Formation energy, degree of spin polarisation near the Fermi level and density of crystals that contain copper

Here we compare 7 crystals that contain copper. For each, the table gives the formation energy, degree of spin polarisation near the Fermi level and density. These were calculated with PBEsol, using VASP 6.6.1. Not every crystal in this list is known to be makeable. Calculations of this kind do not settle that. A few exist only on paper.

```
crystal             formation energy (eV/atom)  degree of spin polarisation (%)  density (g/cm³)
GaCuO2 (P-6m2)                          −0.967                               38            6.059
LaNi4Cu (P-6m2)                         −0.261                               29            8.700
CoCu3 (Pmm2)                             0.137                               55            9.323
Co3Cu (Cmmm)                             0.123                               71            9.404
KYCu2O4 (Amm2)                          −1.575                               15            5.027
Co4NiCu2Ru (P2/m)                        0.187                               51            9.776
Mn3Cu3Sb2As (P3m1)                       0.160                               26            7.272
```

The density and the formation energy tend to go together. A higher density mostly comes with a higher formation energy. One exception is Co3Cu against Mn3Cu3Sb2As. Co3Cu has the higher density (9.404 g/cm³ against 7.272 g/cm³). Yet its formation energy is lower: 0.123 eV/atom against 0.160 eV/atom. Of all crystals in the table, Co4NiCu2Ru has the highest formation energy, at 0.187 eV/atom. The lowest formation energy belongs to KYCu2O4, at −1.575 eV/atom. The mean formation energy is 0.149 eV/atom for the 3 crystals that contain cobalt. It is −0.661 eV/atom for the others.